## Ionisation energy, electron affinity and band gap of films with (110) faces that contain nitrogen

The table lists ionisation energy, electron affinity and band gap for 11 films with (110) faces that contain nitrogen, calculated with HSE06@PBE in GPAW. Geometries come from an earlier relaxation with PBE.

```json
[
  {"crystal": "Si2N2O(110)", "crystal structure": "Cmc2_1", "film": "14.2 Å", "ionisation energy (eV)": 7.7, "electron affinity (eV)": 2.5, "band gap (eV)": 5.2},
  {"crystal": "LiSi2N3(110)", "crystal structure": "Cmc2_1", "film": "4.6 Å", "ionisation energy (eV)": 6.1, "electron affinity (eV)": 1.6, "band gap (eV)": 4.5},
  {"crystal": "LiPN2(110)", "crystal structure": "I-42d", "film": "8.1 Å", "ionisation energy (eV)": 7.0, "electron affinity (eV)": 2.7, "band gap (eV)": 4.4},
  {"crystal": "MgSiN2(110)", "crystal structure": "I-42d", "film": "9.8 Å", "ionisation energy (eV)": 6.2, "electron affinity (eV)": 2.4, "band gap (eV)": 3.9},
  {"crystal": "Al2Ga3N5(110)", "crystal structure": "–", "film": "8 Å, Al at the surface", "ionisation energy (eV)": 6.3, "electron affinity (eV)": 3.6, "band gap (eV)": 2.7},
  {"crystal": "Ge2N2O(110)", "crystal structure": "Imm2", "film": "5.9 Å", "ionisation energy (eV)": 7.3, "electron affinity (eV)": 4.8, "band gap (eV)": 2.6},
  {"crystal": "MgHfN2(110)", "crystal structure": "I-42d", "film": "6.9 Å", "ionisation energy (eV)": 4.6, "electron affinity (eV)": 2.4, "band gap (eV)": 2.2},
  {"crystal": "Al2Ga2PN3(110)", "crystal structure": "Fmm2", "film": "4.8 Å", "ionisation energy (eV)": 5.3, "electron affinity (eV)": 3.5, "band gap (eV)": 1.8},
  {"crystal": "Li2Zn3InN3(110)", "crystal structure": "–", "film": "10 Å, In at the surface", "ionisation energy (eV)": 4.9, "electron affinity (eV)": 3.2, "band gap (eV)": 1.7},
  {"crystal": "LiZnN(110)", "crystal structure": "half-Heusler", "film": "7.0 Å", "ionisation energy (eV)": 3.8, "electron affinity (eV)": 2.3, "band gap (eV)": 1.5},
  {"crystal": "NbN(110)", "crystal structure": "I4_1md", "film": "7.2 Å", "ionisation energy (eV)": 2.8, "electron affinity (eV)": 2.4, "band gap (eV)": 0.5}
]
```

Crystals with a larger band gap tend to have a higher ionisation energy. The tendency fails for LiSi2N3(110) compared with Ge2N2O(110). Its band gap is larger (4.5 eV against 2.6 eV), but its ionisation energy is lower (6.1 eV against 7.3 eV). Of all entries, Si2N2O(110) reaches the highest ionisation energy, 7.7 eV, while NbN(110) has the lowest ionisation energy, 2.8 eV.